## Computed band gaps of crystals of space group P3m1 that contain selenium

For 7 crystals of space group P3m1 that contain selenium, the band gaps were calculated with LDA, using VASP, and are given in the following table. The geometries on which these values rest were obtained by relaxation with rev-vdW-DF2. The column of mean atomic masses does not derive from the calculations. It follows from the composition given by the formula.

| crystal | mean atomic mass (u) | band gap (eV) |
|---|---|---|
| NbWTe2Se2 | 115.0 | 0.000 |
| Hf3WTe6Se2 | 136.9 | 0.000 |
| Ta3WTe6Se2 | 137.5 | 0.000 |
| WMo3Te6Se2 | 116.3 | 0.181 |
| GaInSe2 | 85.6 | 0.185 |
| MoTeSe | 100.8 | 0.237 |
| W3MoTeSe7 | 110.7 | 0.689 |

Of the crystals listed, 3 contain molybdenum. Their mean band gap is 0.369 eV, while that of the others is 0.046 eV. A larger band gap goes, as a rule, with a lower mean atomic mass. An exception is W3MoTeSe7 compared with GaInSe2. Although W3MoTeSe7 has the larger band gap, 0.689 eV against 0.185 eV, its mean atomic mass of 110.7 u is higher than the 85.6 u of GaInSe2.

Calculations with LDA tend to yield band gaps below the measured ones.